# Crystals that contain gallium: calculated densities of states near the Fermi level

For 12 crystals that contain gallium, the densities of states near the Fermi level were calculated with r2SCAN using GPAW, and the results are collected in the table below. All structures were first relaxed with PBEsol and then used unchanged in the calculations. Unlike the other columns, the mean atomic mass requires no calculation, as it is fixed by the formula.

\begin{tabular}{lrrr}
\hline
crystal & structure & mean atomic mass (u) & DOS within 0.2 eV of the Fermi level (states/eV per atom) \\
\hline
Al2GaAsN2 & I-4m2 & 38 & 0.121 \\
GaSb & I-4m2 & 96 & 0.354 \\
ScZrGa2 & Pmmm & 69 & 0.739 \\
AlGa2AsN2 & P3m1 & 45 & 0.121 \\
AlGa3Sb2P2 & P3m1 & 68 & 0.025 \\
GaAuAsP & P3m1 & 93 & 0.476 \\
TaGaNi2 & Heusler & 92 & 0.507 \\
GaCu6Pb & Pmm2 & 82 & 0.281 \\
Al2GaAsN2 & P3m1 & 38 & 0.188 \\
Ta3Nb3Ga2 & Pmm2 & 120 & 1.221 \\
GaPt7 & Fm-3m & 179 & 1.069 \\
GaRu2Bi & P2\_1 & 120 & 0.630 \\
\hline
\end{tabular}

Sorting the table by density of states near the Fermi level shows the mean atomic mass generally increasing as well, with some exceptions. The tendency does not hold for ScZrGa2 and GaSb. The density of states near the Fermi level is 0.739 states/eV per atom for ScZrGa2 and 0.354 states/eV per atom for GaSb, while the mean atomic mass is 69 u and 96 u respectively, so the mean atomic mass of ScZrGa2 is lower. A second departure from the trend is found for Al2GaAsN2 (P3m1) and AlGa3Sb2P2. Although the density of states near the Fermi level of Al2GaAsN2 (P3m1) is higher (0.188 states/eV per atom compared with 0.025 states/eV per atom), its mean atomic mass is lower, at 38 u against 68 u for AlGa3Sb2P2. The mean density of states near the Fermi level is 0.114 states/eV per atom among the 4 crystals that contain aluminium and 0.660 states/eV per atom among the rest.